Films with (110) faces that contain oxygen, computed surface energy and minimum direct gap

For 6 films with (110) faces that contain oxygen, surface energy and minimum direct gap were computed. The method was PBE, and the program was ABINIT 10.8.3. The table shows the results.

<table>
<tr><th>crystal</th><th>crystal structure</th><th>film</th><th>surface energy (J/m²)</th><th>minimum direct gap (eV)</th></tr>
<tr><td>CdO(110)</td><td>zinc blende</td><td>10.9 Å</td><td>0.684</td><td>0.48</td></tr>
<tr><td>ZrSiO4(110)</td><td>F-43m</td><td>11.7 Å</td><td>1.395</td><td>0.98</td></tr>
<tr><td>BaSrO2(110)</td><td>P4/mmm</td><td>8.2 Å</td><td>0.356</td><td>1.84</td></tr>
<tr><td>MgO(110)</td><td>rock salt</td><td>10.5 Å</td><td>2.165</td><td>2.06</td></tr>
<tr><td>Al2O3(110)</td><td>C2/m</td><td>11.4 Å</td><td>1.874</td><td>3.34</td></tr>
<tr><td>SiO2(110)</td><td>I-42d</td><td>12.5 Å</td><td>1.907</td><td>3.72</td></tr>
</table>

MgO(110) has the highest surface energy in the table, 2.165 J/m². The lowest surface energy belongs to BaSrO2(110), with 0.356 J/m². Crystals with a larger minimum direct gap mostly have a higher surface energy as well. Compare BaSrO2(110) and CdO(110). For BaSrO2(110), the minimum direct gap is 1.84 eV, for CdO(110) it is 0.48 eV. So the minimum direct gap of BaSrO2(110) is larger. But the surface energy of BaSrO2(110), 0.356 J/m², is lower than that of CdO(110), 0.684 J/m².